# Summary of minimum direct gap and effective electron mass across crystals that contain tin

I've put the minimum direct gap and effective electron mass of 11 crystals that contain tin into the table below. The figures come from GLLB-SC calculations run in GPAW. I should mention that the crystal structures were relaxed beforehand with PBEsol, not with the method used here. The mean atomic mass isn't a calculated result, of course: it follows directly from the formula.

| crystal | mean atomic mass (u) | minimum direct gap (eV) | electron mass (mₑ) |
|---|---|---|---|
| Li8SnO6 (R-3) | 18 | 7.170 | 0.7 |
| Si8GeSnC10 (Pm) | 27 | 2.118 | 0.3 |
| Si2Ge3SnN8 (Pm) | 36 | 3.847 | 0.3 |
| SiGeSn2O8 (Immm) | 39 | 3.539 | 0.3 |
| Ba2TiSnO6 (Amm2) | 54 | 4.661 | 0.5 |
| GeSn5N8 (Pm) | 56 | 1.411 | 0.2 |
| ZrSnS4 (I-4) | 56 | 2.985 | 0.7 |
| ScAuSn2O6 (Pmm2) | 58 | 2.291 | 0.3 |
| SnS2 (I4/m) | 61 | 1.338 | 0.2 |
| Hf3SnO8 (I-42m) | 65 | 6.455 | 0.7 |
| MgHgSnSe2S2 (C2) | 81 | 2.522 | 0.2 |

Li8SnO6 has the largest minimum direct gap in the table, at 7.170 eV, and SnS2 the smallest, at 1.338 eV. There is a general tendency for the minimum direct gap to be larger where the effective electron mass is larger.

Si8GeSnC10 goes against this: its effective electron mass is larger than that of MgHgSnSe2S2 (0.3 mₑ against 0.2 mₑ), yet its minimum direct gap is smaller (2.118 eV against 2.522 eV). The mean minimum direct gap is 4.823 eV for the 5 crystals that contain oxygen and 2.370 eV for all the others.

Whether all of these crystals can be made is not something calculations like these can settle. Some of them exist only on paper.